### Crystals that contain hafnium, calculated band gaps

Calculated values (PBE, GPAW 26.7.0) of the band gaps for 11 crystals that contain hafnium follow. Structures had been relaxed with PBEsol before these calculations. Unlike the other columns, the mean atomic mass needs no calculation beyond the formula.

```
crystal	mean atomic mass (u)	band gap (eV)
HfSi2N4 (Pm)	41.53	2.45
Hf3Nb (Pmm2)	157.09	0.00
HfSi5Ge3C3 (P3m1)	47.74	0.00
HfTiGe2O6 (I4mm)	46.76	1.56
HfMo3N4 (P-3m1)	65.30	0.00
Hf2SiN4 (Imma)	63.01	1.05
ZrHfO4 (I4_1md)	55.62	3.85
Hf2GeO6 (C222)	58.40	4.46
BaCaHf2O6 (Fm-3m)	63.04	3.67
Cs2HfF6 (P-3m1)	62.03	7.58
HfTiO4 (Pc)	48.39	2.96
```

Sorting by mean atomic mass gives no recognisable order in band gap. Hf2SiN4 and Cs2HfF6 have nearly the same mean atomic mass (63.01 u and 62.03 u) but clearly different band gap (1.05 eV and 7.58 eV).

Band gaps from PBE are usually smaller than measured ones.